Crystals of space group C2/m that contain selenium: mean nearest-neighbour distance, formation energy and minimum direct gap

For 7 crystals of space group C2/m that contain selenium, the table gives the mean nearest-neighbour distance, formation energy and minimum direct gap as calculated with PBE+D3(BJ) in the unnamed plane-wave code.

```
crystal     mean nearest-neighbour distance (Å)  formation energy (eV/atom)  minimum direct gap (eV)
PtSnSe2S2                                2.4854                       −0.41                    0.953
Sn3Se4S2                                 2.6487                       −0.43                    0.960
PtSn2Se2S4                               2.4942                       −0.49                    0.884
WMoSe4                                   2.5292                       −0.62                    1.203
Hf2Se3S                                  2.6110                       −1.42                    0.393
Zr3Se4S2                                 2.6109                       −1.45                    0.974
Hf3Se2S4                                 2.5606                       −1.57                    0.853
```

Knowing the formation energy of a crystal in this table tells us little about its minimum direct gap. The minimum direct gap is largest for WMoSe4 and smallest for Hf2Se3S: 1.203 eV against 0.393 eV.